### Calculated distance to the site's neighbours and change in volume per atom of point defects in crystals that contain zirconium

I run MACE-MPA-0 calculations in MACE 0.3.16 for 13 point defects in crystals that contain zirconium, and the table shows the resulting distance to the site's neighbours and change in volume per atom.

```
crystal	crystal structure	defect	mean distance to neighbours (Å)	change in volume (%)
ZrTi2TaSi8	Pmm2	3.12% Sb	2.71	1.3
ZrWN2	P-6m2	Mo-doped, cell of 32 atoms	2.48	1.2
Zr2Ti3N5	R-3m	20% O	2.25	1.2
ZrSi	Pnma	12.5% Al, −1.6% biaxial strain in the (001) plane	2.72	0.7
Zr3NbC4	R-3m	Na-doped, cell of 32 atoms	2.45	0.7
ZrCoSb	half-Heusler	Sn-doped, cell of 24 atoms	2.66	0.3
Ba2ZrTiO6	Fm-3m	Ni-doped, cell of 40 atoms	2.06	0.1
ZrSiC2	R3m	Hf-doped, cell of 28 atoms	2.13	-0.1
Ba2ZrSnO6	P4/mmm	Sc-doped, cell of 40 atoms	2.13	-0.5
ZrTaPb2O6	P4/mmm	16.7% N	2.08	-0.8
ZrHfW4	F-43m	Mo-doped, cell of 24 atoms	3.17	-0.9
Zr2HfTi2N5	C2/m	25% Ta	2.20	-1.5
Zr5Te4	I4/m	Cl-doped, cell of 27 atoms	2.84	-1.5
```

The change in volume per atom tells you little about the distance to the site's neighbours here. The two show no clear link in this table.